We look at 12 point defects in crystals that contain oxygen in this table. The columns hold the gap between filled and empty levels and maximum atomic spin moment. Every value was calculated with VASP 6.6.1 using HSE06. The crystal structures were relaxed beforehand, with PBE.

| crystal | crystal structure | defect | gap between filled and empty levels (eV) | max. spin moment of an atom (μB) |
|---|---|---|---|---|
| KBa4Sb3O | Fmmm | La-doped, cell of 36 atoms | 0.0 | 0.1 |
| SrTi2PbO6 | Pmm2 | O vacancy (site 1 of 4), cell of 29 atoms | 0.8 | 0.0 |
| Na3BrO | Pm-3m | Te-doped, cell of 40 atoms | 0.4 | 0.2 |
| Mg2VBiO6 | Pnma | V vacancy, cell of 39 atoms | 2.4 | 0.5 |
| YNbO4 | P2_1 | Y interstitial, cell of 25 atoms | 0.5 | 0.7 |
| Si2N2O | Cmc2_1 | Ga-doped, cell of 30 atoms | 0.2 | 0.2 |
| SnO2 | – | 14.3% In, sheet | 0.0 | 0.1 |
| CaSO4 | F-43m | S vacancy, cell of 23 atoms | 3.4 | 1.3 |
| Li16Nb2N8O | R-3 | Li vacancy (next to 6 Li and 4 N), cell of 26 atoms | 0.0 | 0.2 |
| K2Sn2O3 | R-3m | Sb-doped, cell of 28 atoms | 0.0 | 0.1 |
| Ba4Ti2PtO10 | Cmce | Li interstitial, cell of 35 atoms | 2.1 | 0.6 |
| LuScB2O6 | R-3 | Ti-doped, cell of 40 atoms | 3.1 | 0.9 |

There is a trend here. As the maximum atomic spin moment goes up, the gap between filled and empty levels tends to go up too. Expect some exceptions. Not every pair follows the trend. For the Li vacancy in Li16Nb2N8O the maximum atomic spin moment is 0.2 μB and the gap between filled and empty levels is 0.0 eV. For the O vacancy in SrTi2PbO6 they are 0.0 μB and 0.8 eV. So the Li vacancy in Li16Nb2N8O has the larger maximum atomic spin moment, but its gap between filled and empty levels is smaller.